For 10 crystals that contain phosphorus, we report the isotopically pure lattice thermal conductivity at 300 K, formation energy and mean nearest-neighbour distance as obtained from calculations with PET-OMAD-S+D3(BJ), run in UPET 0.3.1.

| crystal | lattice thermal conductivity at 300 K, single isotopes (W/(m K)) | formation energy (eV/atom) | mean nearest-neighbour distance (Å) |
|---|---|---|---|
| AlGaIn4P6 (P3m1) | 24.3 | -0.2199 | 2.431 |
| MgGeP2 (I-42d) | 12.5 | -0.2640 | 2.360 |
| Zn2SiGeP4 (I-4) | 37.6 | -0.2315 | 2.269 |
| Al2GaP3 (Imm2) | 38.0 | -0.4634 | 2.341 |
| BP (zinc blende) | 529.9 | -0.4594 | 1.942 |
| GaAlP2 (P3m1) | 47.0 | -0.4364 | 2.338 |
| Al2GaInP4 (I-42m) | 25.1 | -0.3831 | 2.360 |
| Al2InP3 (Imm2) | 26.7 | -0.3897 | 2.370 |
| AlGaInP3 (Imm2) | 30.0 | -0.3317 | 2.376 |
| AlGaIn2P4 (R3m) | 28.7 | -0.2681 | 2.401 |

As a rule, though not without exceptions, the crystals whose isotopically pure lattice thermal conductivity at 300 K is higher are those whose mean nearest-neighbour distance is smaller. One departure from this trend is AlGaIn2P4: its isotopically pure lattice thermal conductivity at 300 K of 28.7 W/(m K) is higher than that of MgGeP2 (12.5 W/(m K)), yet its mean nearest-neighbour distance, 2.401 Å, is larger than the 2.360 Å of MgGeP2.